### Computed surface energy and band gap of films that contain magnesium

We calculated surface energy and band gap for 9 films that contain magnesium with PBEsol in Quantum ESPRESSO, and the results are collected in the table below.

<table>
<tr><th>crystal</th><th>crystal structure</th><th>film</th><th>surface energy (J/m²)</th><th>band gap (eV)</th></tr>
<tr><td>MgNi4S6(0001)</td><td>R-3</td><td>10.7 Å</td><td>0.996</td><td>0.0</td></tr>
<tr><td>MgAg(10-10)</td><td>R-3m</td><td>6.1 Å</td><td>0.930</td><td>0.0</td></tr>
<tr><td>MgSe(110)</td><td>zinc blende</td><td>10.5 Å</td><td>0.507</td><td>2.7</td></tr>
<tr><td>Mg3ZnSe4(11-20)</td><td>R-3m</td><td>9.6 Å</td><td>0.724</td><td>0.7</td></tr>
<tr><td>Mg2Zn(001)</td><td>C2/m</td><td>7.1 Å</td><td>0.816</td><td>0.0</td></tr>
<tr><td>MgAg2(001)</td><td>Cmcm</td><td>4.8 Å</td><td>0.898</td><td>0.0</td></tr>
<tr><td>BaMgGe(100)</td><td>P4/nmm</td><td>11.6 Å</td><td>0.843</td><td>0.0</td></tr>
<tr><td>MgCd3(0001)</td><td>P6_3/mmc</td><td>10.0 Å</td><td>0.543</td><td>0.0</td></tr>
<tr><td>MgGeSe3(11-20)</td><td>R3c</td><td>9.9 Å</td><td>0.091</td><td>0.9</td></tr>
</table>

Sorting by surface energy mostly sorts by band gap in reverse: crystals with a higher surface energy generally show a smaller band gap. The trend breaks for MgSe(110) and MgGeSe3(11-20). With 0.507 J/m² against 0.091 J/m², the surface energy of MgSe(110) is higher, while its band gap of 2.7 eV is larger than the 0.9 eV of MgGeSe3(11-20). MgNi4S6(0001) comes out on top for surface energy with 0.996 J/m², while MgGeSe3(11-20) sits at the bottom with 0.091 J/m².